## Calculated maximum zone-centre phonon frequency without LO shift, Young's modulus and minimum optical phonon frequency of crystals of space group Pmm2

This table contains 17 crystals of space group Pmm2 together with their maximum zone-centre phonon frequency without LO shift, Young's modulus and minimum optical phonon frequency. None of the values were taken from elsewhere, since I calculated all of them with PET-OMAD-S in UPET 0.3.1.

```
crystal	max. phonon at Γ, no LO shift (cm⁻¹)	Young's modulus (GPa)	min. optical phonon at Γ (cm⁻¹)
Cu3Ag3Sn2	192	94.1	53
Cu6SnSb	212	91.8	80
AlAg6Sb	215	82.5	59
Ge5Sn7	228	57.2	31
Al2CdAg5	241	95.7	58
Cd8Te6SeS	259	37.0	20
Cu6SiSn	273	124.5	74
Ti2Al5Mo	366	180.0	158
TaNb3P4	382	247.7	76
Ta3NbSi4	408	160.3	52
VW3Si4	444	236.2	86
Ti3WSi4	444	191.8	126
VWSi2	446	163.8	144
Al3Ga3P5N	496	123.7	66
GePb6C5	551	107.8	41
Si2SnC	680	78.5	127
AlGa3Sb2N2	698	70.6	40
```

For these crystals, knowing the Young's modulus does not tell me much about the maximum zone-centre phonon frequency without LO shift. If I only take the 3 crystals that contain silver, the mean maximum zone-centre phonon frequency without LO shift is 216 cm⁻¹. The other crystals give a mean of 420 cm⁻¹. A similar Young's modulus does not mean a similar maximum zone-centre phonon frequency without LO shift here. Cu6SiSn and Al3Ga3P5N have Young's moduli of 124.5 GPa and 123.7 GPa, but maximum zone-centre phonon frequencies without LO shift of 273 cm⁻¹ and 496 cm⁻¹. The maximum zone-centre phonon frequency without LO shift ranges from 192 cm⁻¹ for Cu3Ag3Sn2 to 698 cm⁻¹ for AlGa3Sb2N2. Not all of these crystals are necessarily possible to make, and calculations like mine cannot show which are. Some exist only on paper.